# Table of maximum atomic spin moment, density and mean nearest-neighbour distance for crystals of space group Pm

For 10 crystals of space group Pm I calculated the maximum atomic spin moment, density and mean nearest-neighbour distance with PBE, using VASP. The results are in the table below.

```
crystal        max. spin moment of an atom (μB)  density (g/cm³)  mean nearest-neighbour distance (Å)
CoIrW2Mo4                                   1.1           13.688                                2.525
MnFe4Ni3Pt2                                 3.4           11.090                                2.526
Mn3Cu2AuSn2                                 3.2            9.481                                2.701
CoPtRu2Si4                                  0.4            8.720                                2.382
Ti2WMoC2N2                                  0.6            8.626                                2.169
MnFeCoNi2                                   3.1            8.240                                2.472
Co3IrSi4                                    0.3            8.096                                2.304
CoRu3Si4                                    0.5            7.447                                2.398
Fe3NiB4                                     1.0            7.048                                1.958
LiZnAl4Fe2Ni4                               1.3            6.124                                2.468
```

Crystals with a larger mean nearest-neighbour distance mostly have a larger maximum atomic spin moment as well, though not in every case. CoPtRu2Si4 does not fit the trend. Compared with Fe3NiB4, its mean nearest-neighbour distance is larger (2.382 Å against 1.958 Å), while its maximum atomic spin moment is smaller (0.4 μB against 1.0 μB). I would not tell CoIrW2Mo4 and MnFe4Ni3Pt2 apart by mean nearest-neighbour distance (2.525 Å and 2.526 Å), but their maximum atomic spin moment values, 1.1 μB and 3.4 μB, differ clearly. Of the entries, 3 contain manganese. Their mean maximum atomic spin moment is 3.2 μB, while the other crystals come to 0.7 μB.